The following values of the lattice parameter c, formation energy and volume per atom refer to 7 crystals of space group Pmn2_1 and were obtained from revPBE calculations performed with SIESTA.

| crystal | c (Å) | formation energy (eV/atom) | volume per atom (Å³) |
|---|---|---|---|
| NiPtSiGe | 5.9862 | −0.432 | 14.9 |
| Li2AlCuN2 | 4.8386 | −0.432 | 9.9 |
| Li2AlAuN2 | 5.1581 | −0.404 | 12.4 |
| Li2AlAgN2 | 4.9400 | −0.391 | 11.2 |
| TiNiSiGe | 5.1296 | −0.355 | 14.3 |
| NiPdSiGe | 6.0839 | −0.347 | 14.8 |
| CoNiSiGe | 5.9088 | −0.320 | 12.9 |

In general, a larger volume per atom goes together with a larger lattice parameter c in this set, although the relation is not strict. One departure from this pattern concerns NiPtSiGe and NiPdSiGe. The volume per atom of NiPtSiGe is larger (14.9 Å³ against 14.8 Å³), while its lattice parameter c is smaller (5.9862 Å against 6.0839 Å). Going down the group in the series Li2AlCuN2 4.8386 Å, Li2AlAgN2 4.9400 Å, Li2AlAuN2 5.1581 Å, the lattice parameter c rises at each step. Separating the 4 crystals that contain germanium from the others gives mean lattice parameter c values of 5.7771 Å and 4.9789 Å respectively. At the upper end of the lattice parameter c values stands NiPdSiGe, with 6.0839 Å. At the lower end stands Li2AlCuN2, with 4.8386 Å.